Calculated band gaps of crystals of space group Pmmm that contain bromine

Listed below are 10 crystals of space group Pmmm that contain bromine together with their band gaps, as calculated with PBEsol in GPAW. Unlike the other columns, the mean atomic mass is not calculated but read off from the formula.

| crystal | band gap (eV) | mean atomic mass (u) |
|---|---|---|
| YInAsBr3 | 0.000 | 86 |
| Cs2CdSnBr3Cl3 | 0.000 | 84 |
| InSnBrO3 | 0.000 | 60 |
| Ti2BrNF2 | 0.000 | 38 |
| Rb2GeSnIBr5 | 0.000 | 89 |
| K2SnPbIBr5 | 0.539 | 93 |
| Rb2SnPbIBr5 | 0.574 | 102 |
| Cs2SnPbIBr5 | 0.615 | 112 |
| TlPbI2Br | 0.700 | 149 |
| Cs2GeSnI4Br2 | 0.912 | 112 |

- A clear group trend appears in K2SnPbIBr5 0.539 eV, Rb2SnPbIBr5 0.574 eV, Cs2SnPbIBr5 0.615 eV, where the band gap increases step by step as one element moves down its group.
- Crystals with a larger band gap mostly show a higher mean atomic mass too, even if a few do not follow this pattern.
- Compare Cs2GeSnI4Br2 with TlPbI2Br. Although Cs2GeSnI4Br2 has the larger band gap (0.912 eV versus 0.700 eV), its mean atomic mass of 112 u is lower than that of TlPbI2Br, which is 149 u.
- The 6 crystals that contain iodine have a mean band gap of 0.557 eV, the others one of 0.000 eV.